## Table of band gaps for crystals of space group P6_3/mmc

For 8 crystals of space group P6_3/mmc, the band gaps were calculated with PBEsol, using FLEUR, and are collected in the table below. The geometry of each crystal was taken from a previous relaxation with rev-vdW-DF2. The mean atomic mass is not a result of the calculations. It follows directly from the chemical formula.

| crystal | mean atomic mass (u) | band gap (eV) |
|---|---|---|
| BP | 20.9 | 0.00 |
| C | 12.0 | 0.00 |
| BN | 12.4 | 3.44 |
| MoS2 | 53.4 | 0.84 |
| MoTe2 | 117.0 | 0.70 |
| WTe2 | 146.3 | 0.76 |
| WS2 | 82.7 | 0.95 |
| WSe2 | 113.9 | 0.94 |

No clear connection between the band gap and the mean atomic mass can be read from this table.

Measured band gaps are usually larger than those obtained with PBEsol.